The elastic constant C12, elastic constant C33 and elastic constant C44 of crystals that contain germanium

This table collects the elastic constant C12, elastic constant C33 and elastic constant C44 of 12 crystals that contain germanium. Each value was calculated in MACE with MACE-MPA-0+D3(BJ).

\begin{tabular}{lrrrr}
\hline
crystal & structure & C12 (GPa) & C33 (GPa) & C44 (GPa) \\
\hline
Cr2SiGeTe6 & R3 & 31.5 & 23 & 12 \\
GePTe3 & R-3 & 25.0 & 52 & 11 \\
Zn4Si3GeSb8 & P-4 & 52.6 & 69 & 27 \\
Ge2CO2 & I-4m2 & 33.2 & 101 & 51 \\
GeO2 & P3\_121 & 27.4 & 119 & 33 \\
ZrSiGePbO8 & I-4 & 156.5 & 239 & 56 \\
Mg2TiGeO6 & R3 & 132.4 & 270 & 77 \\
SiGe5N8 & I-4 & 156.4 & 277 & 134 \\
LaTaGe2O8 & I-4m2 & 64.2 & 402 & 61 \\
ScNbSiGeO8 & I-4m2 & 95.4 & 416 & 70 \\
Hf4Ti2SiGeO16 & P-4m2 & 93.9 & 423 & 44 \\
MgGeN2 & R-3m & 135.9 & 440 & 110 \\
\hline
\end{tabular}

The highest elastic constant C12 in the table belongs to ZrSiGePbO8 (156.5 GPa), the lowest to GePTe3 (25.0 GPa). In general, a higher elastic constant C12 goes with a higher elastic constant C44, although the trend is not strict. The comparison of ZrSiGePbO8 with Mg2TiGeO6 departs from the trend: the elastic constant C12 is 156.5 GPa for ZrSiGePbO8 and 132.4 GPa for Mg2TiGeO6, but the elastic constant C44 is 56 GPa and 77 GPa, so ZrSiGePbO8 has the lower value. Although the elastic constant C12 of ZrSiGePbO8 (156.5 GPa) is close to that of SiGe5N8 (156.4 GPa), their elastic constant C44 differs clearly: 56 GPa against 134 GPa.